Calculations with PBE in CP2K provided the densities of states near the Fermi level for the 8 crystals that contain zirconium in the following table. From the formula alone follows the mean atomic mass, so this column is not a calculated result.

| crystal | mean atomic mass (u) | DOS within 0.2 eV of the Fermi level (states/eV per atom) |
|---|---|---|
| ZrHf2C2N (I4mm) | 81.04 | 0.203 |
| ZrSiGe2 (Amm2) | 66.14 | 0.456 |
| ZrTiN (Cmmm) | 51.03 | 0.551 |
| BaZrAl4Ge4 (P2/m) | 62.70 | 0.425 |
| CaZrSi2As2 (Imm2) | 56.22 | 0.486 |
| ZrHfNb2WN5 (Imm2) | 70.94 | 0.343 |
| Zr2Hf3N5 (R-3m) | 78.80 | 0.329 |
| ZrSn2 (Fddd) | 109.55 | 0.369 |

The density of states near the Fermi level ranges from 0.203 states/eV per atom for ZrHf2C2N to 0.551 states/eV per atom for ZrTiN. Across the table, density of states near the Fermi level and mean atomic mass tend to move in opposite directions: where the density of states near the Fermi level is higher, the mean atomic mass is mostly lower. Compared with Zr2Hf3N5, ZrSn2 has the higher density of states near the Fermi level (0.369 states/eV per atom against 0.329 states/eV per atom), but its mean atomic mass, 109.55 u, is higher than the 78.80 u of Zr2Hf3N5. Taking only the 3 crystals that contain hafnium, the mean density of states near the Fermi level comes to 0.292 states/eV per atom. The remaining crystals give 0.457 states/eV per atom.